Computed band gaps for crystals of space group P3m1 that contain selenium

We calculated the band gaps of 11 crystals of space group P3m1 that contain selenium with HSE06, using VASP 6.6.1, and collected the results in this table. For the structures, we relied on a prior relaxation with PBEsol. No calculation is needed for the mean atomic mass, since the formula fixes it.

| crystal | band gap (eV) | mean atomic mass (u) |
|---|---|---|
| MgBeSe2 | 3.7 | 48 |
| Zn3Be3Se5S | 3.3 | 54 |
| Mg3HgSe2S2 | 2.2 | 62 |
| Mg2Cd4Se3S3 | 2.2 | 69 |
| ZnCdTeSe | 1.7 | 96 |
| ZnCdHgSe3 | 1.0 | 103 |
| Pb3Te2Se | 0.8 | 159 |
| MgCd2Hg3Se6 | 0.7 | 110 |
| Zn3Hg3SeS5 | 0.6 | 86 |
| CdSnPbSe3 | 0.6 | 113 |
| Hg6TeSe4S | 0.0 | 140 |

At 3.7 eV, the band gap of MgBeSe2 is the largest band gap here. The smallest band gap is that of Hg6TeSe4S, at 0.0 eV. In most cases, the crystals with a larger band gap show a lower mean atomic mass.

Pb3Te2Se doesn't follow this tendency: its band gap is larger than that of Zn3Hg3SeS5 (0.8 eV against 0.6 eV), yet its mean atomic mass is higher (159 u against 86 u). The 5 crystals that contain mercury have a mean band gap of 0.9 eV, the others one of 2.0 eV.